### Worked example: band gaps of crystals that contain nitrogen

Consider the following 19 crystals that contain nitrogen. Their band gaps were calculated using VASP 6.6.1 at the r2SCAN+rVV10 level, and the results are given in the table. The crystal structures had been relaxed beforehand with r2SCAN. The mean atomic mass listed here is fixed by the formula and is not part of the computed data.

| crystal | mean atomic mass (u) | band gap (eV) |
|---|---|---|
| B3PN2 (Imm2) | 15.2 | 1.00 |
| BeSiN2 (Pmn2_1) | 16.3 | 4.53 |
| ZnSiN2 (Pna2_1) | 30.4 | 3.86 |
| Sc3AlInN5 (R3m) | 34.7 | 1.28 |
| Y2Al3InN6 (C2/m) | 38.1 | 1.88 |
| Sc3GaInN5 (R3m) | 38.9 | 1.49 |
| ScGaIn2N4 (I-4m2) | 50.0 | 0.56 |
| SbNO (Cc) | 50.6 | 1.68 |
| Ga3In2N5 (R3m) | 50.9 | 0.48 |
| GaInN2 (P-6m2) | 53.1 | 0.22 |
| VCrWN3 (P3m1) | 54.8 | 0.00 |
| GaSb3N4 (P3m1) | 61.4 | 0.55 |
| Zr2TaNbN4 (Pmm2) | 64.0 | 0.00 |
| Hf2TiNb2C2N3 (Imm2) | 65.7 | 0.00 |
| HfNb2CN2 (P3m1) | 67.4 | 0.00 |
| La2HfN2O2 (P-6m2) | 73.8 | 1.77 |
| ZrHf3Nb2N6 (P3m1) | 74.7 | 0.00 |
| HfNbN2 (R-3m) | 74.9 | 0.00 |
| AlGa3Sb3N (Pmm2) | 76.9 | 0.00 |

- Taking the 5 crystals that contain niobium on their own, we find a mean band gap of 0.00 eV. For the remainder the mean is 1.38 eV.
- As a general tendency, where the band gap is larger, the mean atomic mass is lower.
- Compare La2HfN2O2 with Ga3In2N5: La2HfN2O2 has the larger band gap, 1.77 eV as against 0.48 eV, and yet its mean atomic mass (73.8 u) is higher than that of Ga3In2N5 (50.9 u).
- Comparing Y2Al3InN6 with B3PN2 gives another exception. Although Y2Al3InN6 has the larger band gap, at 1.88 eV against 1.00 eV, its mean atomic mass of 38.1 u is higher than the 15.2 u found for B3PN2.